**Crystals of space group I4_1/a: calculated lattice parameter a and minimum direct gap**

The following table reports calculated values of the lattice parameter a and minimum direct gap for 10 crystals of space group I4_1/a, obtained at the PBE level in Quantum ESPRESSO.

```
crystal  a (Å)  minimum direct gap (eV)
HfSnO4    5.11                      2.9
HfSiO4    4.76                      5.1
TaAlO4    4.81                      3.6
YNbO4     5.23                      4.0
SrMoO4    5.46                      3.7
Li4AsH    5.39                      1.4
ScNbO4    5.03                      3.6
LaNbO4    5.43                      4.2
Li4HN     4.86                      2.4
BaWO4     5.70                      4.7
```

No consistent connection between the lattice parameter a and the minimum direct gap emerges from these data. The lattice parameter a spans the range from 4.76 Å for HfSiO4 to 5.70 Å for BaWO4.